In the table, 7 crystals of space group R-3m are given with their density of states near the Fermi level and degree of spin polarisation near the Fermi level, which were obtained from PBE calculations in Quantum ESPRESSO 7.5.

| crystal | DOS within 0.2 eV of the Fermi level (states/eV per atom) | degree of spin polarisation (%) |
|---|---|---|
| MnCuSe2 | 0.27 | 93.67 |
| MnCuS2 | 0.28 | 96.84 |
| MnCuTe2 | 0.32 | 65.95 |
| CoNiO2 | 0.66 | 98.90 |
| Fe3Co2 | 0.73 | 55.80 |
| Zr2Co3Ni | 1.20 | 34.67 |
| Ni4PdPt | 1.68 | 41.04 |

Of all crystals in the table, Zr2Co3Ni has the lowest degree of spin polarisation near the Fermi level (34.67 %) and CoNiO2 the highest (98.90 %). Crystals with a higher degree of spin polarisation near the Fermi level tend to have a lower density of states near the Fermi level. This does not hold for every pair. CoNiO2 has a higher degree of spin polarisation near the Fermi level than MnCuSe2 (98.90 % against 93.67 %), but a higher density of states near the Fermi level (0.66 states/eV per atom against 0.27 states/eV per atom). Among the listed crystals, 3 contain manganese. Their mean degree of spin polarisation near the Fermi level is 85.49 %, against 57.60 % for the others. When one element is replaced by the next one down its group, the degree of spin polarisation near the Fermi level falls at each step: MnCuS2 96.84 %, MnCuSe2 93.67 %, MnCuTe2 65.95 %.